Volume per atom and longitudinal speed of sound of crystals of four elements

Table entries give the volume per atom and longitudinal speed of sound for 9 crystals of four elements. These values come from SevenNet-l3i5 calculations carried out in SevenNet. The mean atomic mass requires no calculation of the crystal. It is fixed by the composition.

| crystal | mean atomic mass (u) | volume per atom (Å³) | longitudinal speed of sound (km/s) |
|---|---|---|---|
| TaInS2O2 (Cmmm) | 65.31 | 17.112 | 4.91 |
| NiCu2AuSn4 (P3m1) | 107.20 | 19.743 | 3.47 |
| MoSnTe2S2 (Imm2) | 89.00 | 28.592 | 2.19 |
| MgCd3Se3S (R3m) | 78.81 | 28.256 | 3.82 |
| VCr4CuS8 (F-43m) | 41.35 | 17.783 | 5.93 |
| AlGaPbO4 (Cc) | 52.56 | 15.258 | 4.25 |
| CoNi2WSi8 (P2/m) | 48.74 | 13.927 | 5.58 |
| Ag3Bi2SbSe6 (P-3m1) | 111.43 | 24.976 | 3.21 |
| Y3Sc2AlN6 (P2/m) | 38.97 | 12.747 | 7.73 |

The longitudinal speed of sound ranges from 2.19 km/s for MoSnTe2S2 to 7.73 km/s for Y3Sc2AlN6. A higher mean atomic mass usually goes together with a lower longitudinal speed of sound in this table. The tendency does not hold for TaInS2O2 and AlGaPbO4. Of the two, TaInS2O2 has the higher mean atomic mass, at 65.31 u compared with 52.56 u. Its longitudinal speed of sound, however, is higher: 4.91 km/s compared with 4.25 km/s.